Density and volume per atom for a set of crystals that contain silicon

We calculated the density and volume per atom of 9 crystals that contain silicon with PBE, using VASP, and collected the results in the table below. The mean atomic mass in the table comes straight from the formula, not from the calculations.

| crystal | structure | mean atomic mass (u) | density (g/cm³) | volume per atom (Å³) |
|---|---|---|---|---|
| Si2Ge3 | P4_2/mnm | 54.8 | 3.66 | 24.9 |
| HfSi7 | P-43m | 46.9 | 3.46 | 22.5 |
| Zr3Si | Fm-3m | 75.4 | 6.27 | 20.0 |
| Si4S | P4/mmm | 28.9 | 2.71 | 17.7 |
| PdW2Si5 | P4/mmm | 76.8 | 9.06 | 14.1 |
| MnSi3 | P4/mmm | 34.8 | 4.11 | 14.1 |
| WSi2 | P6_222 | 80.0 | 9.76 | 13.6 |
| HfSi2B4 | P-42m | 39.7 | 5.99 | 11.0 |
| SiB | Cmmm | 19.4 | 3.03 | 10.7 |

For the density, the range runs from 2.71 g/cm³ for Si4S up to 9.76 g/cm³ for WSi2. On the whole, the mean atomic mass goes up with the density: where the density is higher, the mean atomic mass is mostly higher too. For MnSi3 against HfSi7 it works the other way: the higher density belongs to MnSi3 (4.11 g/cm³ against 3.46 g/cm³), but the mean atomic mass of MnSi3 is lower (34.8 u against 46.9 u). A volume per atom of 22.5 Å³, against 14.1 Å³ for MnSi3, is what makes HfSi7 the less dense crystal, despite its heavier atoms. The same happens with HfSi2B4 and Si2Ge3. The density of HfSi2B4, at 5.99 g/cm³, is higher than the 3.66 g/cm³ of Si2Ge3, but the mean atomic mass of HfSi2B4 is lower, at 39.7 u against 54.8 u. Si2Ge3 is the less dense of the two even though its atoms are heavier. The reason is that they take up more room, with a volume per atom of 24.9 Å³ against 11.0 Å³ for HfSi2B4.